### Point defects in crystals that contain sulfur: maximum shift of a host atom and defect formation energy

For 13 point defects in crystals that contain sulfur, maximum shift of a host atom and defect formation energy were calculated with MACE-MPA-0 using MACE. The results are given below.

```
crystal    crystal structure                                                   defect  max. shift of a host atom (Å)  defect formation energy (eV)
Ge2TeS                    Cm                        Te interstitial, cell of 37 atoms                            1.0                          1.17
Pb2TeS                  R-3m                         O interstitial, cell of 29 atoms                            0.6                         -0.72
Be3CdSe3S                R3m                       Cd-on-S antisite, cell of 32 atoms                            0.5                          3.75
ZrSeS                      –         S vacancy (site 2 of 3), sheet, cell of 23 atoms                            0.4                          2.28
Zn2SeS                 P-4m2                        Zn interstitial, cell of 33 atoms                            0.2                          2.19
ZrSnS4                  Imma                         H interstitial, cell of 25 atoms                            0.2                         -0.29
Pb4TeSeS2                R3m                      Se-on-Te antisite, cell of 32 atoms                            0.2                         -0.27
Al2CdS4                  I-4               Al vacancy (site 2 of 2), cell of 34 atoms                            0.1                          6.21
Nb3S4                 P6_3/m                             Nb vacancy, cell of 27 atoms                            0.1                         -0.33
Mg2SeS                   R3m      Mg vacancy (next to 3 S and 1 Se), cell of 31 atoms                            0.1                          4.77
Ga2SeS                     –               Ga-on-Se antisite, sheet, cell of 32 atoms                            0.1                          2.55
AlGaCu2S4                I-4                      Cu-on-Al antisite, cell of 32 atoms                            0.1                          2.19
W2MoS6                     –  Mo-on-W antisite (site 1 of 2), sheet, cell of 27 atoms                            0.0                         -0.12
```

The Al vacancy in Al2CdS4 has the highest defect formation energy, at 6.21 eV. The O interstitial in Pb2TeS has the lowest, at -0.72 eV. In this table, defect formation energy and maximum shift of a host atom appear unrelated. Of the crystals listed, 3 contain tellurium. Their mean defect formation energy is 0.06 eV, against 2.32 eV for the others.

All defects considered are neutral. Their energies are given for atoms exchanged with the pure elements.